# Minimum direct gap and maximum zone-centre phonon frequency without LO shift across crystals that contain oxygen, calculated values

Below are the minimum direct gap and maximum zone-centre phonon frequency without LO shift for 12 crystals that contain oxygen. All values come from PBEsol calculations that I ran in SIESTA.

```
crystal,minimum direct gap (eV),"max. phonon at Γ, no LO shift (cm⁻¹)"
CuScO2 (P6_3/mmc),2.4,733.64
Al2O3 (R-3c),6.0,749.43
YAlO3 (cubic perovskite),3.4,807.83
Cs2TaNbO6 (Fm-3m),1.5,772.40
WO3 (ReO3 type),1.5,589.27
ScInO3 (R32),2.9,604.09
Zn4WO7 (F-43m),2.7,801.35
TaAlO4 (Cmmm),1.8,845.41
MgZnO2 (P-6m2),2.0,517.31
SrLaAlO4 (I4mm),3.2,690.19
Ba2TaAlO6 (Fm-3m),3.6,780.68
HgSO4 (F-43m),2.1,1112.02
```

I compared Cs2TaNbO6 and Ba2TaAlO6: the maximum zone-centre phonon frequency without LO shift is 772.40 cm⁻¹ for Cs2TaNbO6 and 780.68 cm⁻¹ for Ba2TaAlO6, nearly equal, while the minimum direct gap is 1.5 eV for Cs2TaNbO6 and 3.6 eV for Ba2TaAlO6. Comparing minimum direct gap with maximum zone-centre phonon frequency without LO shift across these crystals gives no recognisable trend. Crystals that contain aluminium (5 of them) average 3.6 eV in minimum direct gap, while the remaining ones average 2.2 eV.